All values in the table below are results of calculations with HSE06 in the unnamed plane-wave code. They give the maximum gap near the Fermi level and change in volume per atom of 9 point defects in crystals that contain germanium.

```
crystal    crystal structure                      defect  max. gap near the Fermi level (eV)  change in volume (%)
In2Ge2O7                C2/m                      25% Si                               4.065                  -2.1
Ge                   diamond                    1.85% Li                               0.251                   0.3
Sr2GeO4                 Ama2   F-doped, cell of 42 atoms                               1.999                   0.8
CdGeP2                 I-42d  Cl-doped, cell of 32 atoms                               1.172                   1.9
MgGeP2                 I-42d                    12.5% Pb                               1.964                   2.2
La2MgGeO6                R-3  Bi-doped, cell of 70 atoms                               2.616                   3.0
ZnGeO3                   R3c   S-doped, cell of 40 atoms                               2.738                   3.7
ZnCu2GeS4              I-42m                    12.5% Cl                               0.529                   3.7
CaGe2O5                 Pbam  Se-doped, cell of 32 atoms                               2.628                   6.1
```

Of all crystals listed, In2Ge2O7 with 25% Si has the largest maximum gap near the Fermi level (4.065 eV) and Ge with 1.85% Li the smallest (0.251 eV). For the crystals in the table, the change in volume per atom does not follow the maximum gap near the Fermi level in any evident way. Averaged over the 5 crystals that contain oxygen, the maximum gap near the Fermi level is 2.809 eV, compared with 0.979 eV for the others.